### Minimum direct gap, effective electron mass and effective hole mass of crystals that contain zinc

This page collects 8 crystals that contain zinc together with their minimum direct gap, effective electron mass and effective hole mass, which we calculated with r2SCAN+rVV10 using VASP. The geometries were taken from an earlier relaxation with PBEsol. The mean atomic mass is not a result of the calculations but follows directly from the chemical formula.

| crystal | structure | minimum direct gap (eV) | electron mass (mₑ) | mean atomic mass (u) | hole mass (mₑ) |
|---|---|---|---|---|---|
| MgZn5O6 | C222 | 1.51 | 0.22 | 37.27 | 0.650 |
| Zn2GeO3 | Cm | 1.98 | 0.49 | 41.90 | 1.669 |
| Zn5Se2S3 | R3m | 2.01 | 0.17 | 58.10 | 0.398 |
| ZnAlInO4 | R3m | 2.36 | 0.28 | 38.74 | 1.717 |
| InGaZnO4 | R3m | 1.67 | 0.22 | 44.85 | 1.190 |
| ZnGa2GeO6 | I4/m | 0.66 | 0.40 | 37.34 | 1.027 |
| ZnIn2GeO6 | I4/m | 0.55 | 0.28 | 46.36 | 0.956 |
| Zn2TeSe | P-4m2 | 1.48 | 0.13 | 84.33 | 0.248 |

Looking at the effective hole mass, the values span from 0.248 mₑ for Zn2TeSe to 1.717 mₑ for ZnAlInO4. Crystals with a larger effective electron mass mostly have a larger effective hole mass as well, although the trend is not strict. ZnIn2GeO6 and InGaZnO4 break the pattern: ZnIn2GeO6 has the larger effective electron mass of the two (0.28 mₑ versus 0.22 mₑ), and still its effective hole mass (0.956 mₑ) is smaller than that of InGaZnO4 (1.190 mₑ). If we separate out the 3 crystals that contain indium, their mean effective hole mass is 1.288 mₑ, against 0.798 mₑ for the remainder of the table.